Crystals of three elements: calculated band gaps

The table lists 10 crystals of three elements with their band gaps, calculated with rSCAN in VASP. All structures were taken after a relaxation with PBEsol. The formula alone fixes the mean atomic mass, so this column is not a calculated result.

| crystal | structure | mean atomic mass (u) | band gap (eV) |
|---|---|---|---|
| BaTiO3 | cubic perovskite | 47 | 2.105 |
| Zn3Cd2S5 | R3m | 58 | 1.950 |
| Ga2AsP | Cm | 61 | 1.375 |
| Zn2TeS | P3m1 | 73 | 0.755 |
| YSc6N7 | R-3m | 33 | 0.267 |
| Hg5Se2S3 | R-3m | 126 | 0.000 |
| Nb4P2O | P-6m2 | 64 | 0.000 |
| CuAsTe2 | P-4m2 | 98 | 0.000 |
| Ta2Nb3Mo | P-3m1 | 123 | 0.000 |
| BaZrPt4 | F-43m | 168 | 0.000 |

A larger band gap tends to go with a lower mean atomic mass in this table. Zn3Cd2S5 and YSc6N7 go against this tendency: Zn3Cd2S5 has the larger band gap (1.950 eV against 0.267 eV), yet its mean atomic mass, 58 u, is higher than that of YSc6N7, 33 u.